The distance to the site's neighbours and change in volume per atom shown for these 15 point defects in crystals that contain palladium are calculated values, obtained with PBEsol in Quantum ESPRESSO.

```
crystal	crystal structure	defect	mean distance to neighbours (Å)	change in volume (%)
Na2PdC2	P-3m1	Ir-doped, cell of 30 atoms	1.9486	0.832
PdSeS	P2_12_12_1	12.5% N	2.0297	-6.815
Zr4Pd2O	Fd-3m	N-doped, cell of 28 atoms	2.2668	0.018
PdP2	C2/c	12.5% Si	2.3013	0.155
PdPt3TeS3	Pm	16.7% Fe	2.4487	-1.835
MnNi6Pd	P4/mmm	16.7% Zn	2.5130	2.453
TiNbPd2Si2	Pmn2_1	25% As	2.6099	1.504
PdPtSi2	Pmn2_1	25% Ga	2.6239	1.143
Co3PdSi3Ge	R3	16.7% Al	2.6510	4.891
LaPd2Sb2	P4/nmm	25% Li	2.6823	0.300
LiPd7	Fm-3m	Ga-doped, cell of 32 atoms	2.7202	0.433
Li2InPd	F-43m	Pb-doped, cell of 32 atoms	2.7654	0.794
Ti2AuPd	Pmm2	25% Ga	2.7710	-1.055
AuPd	R-3m	Pt-doped, +0.8% biaxial strain in the (0001) plane, cell of 32 atoms	2.8186	0.032
CaPd2	cubic Laves	12.5% Na	3.1734	-0.586
```

As far as this table goes, change in volume per atom and distance to the site's neighbours appear unrelated. Of all the crystals listed, CaPd2 with 12.5% Na has the largest distance to the site's neighbours (3.1734 Å) and Ir-doped Na2PdC2 the smallest distance to the site's neighbours (1.9486 Å).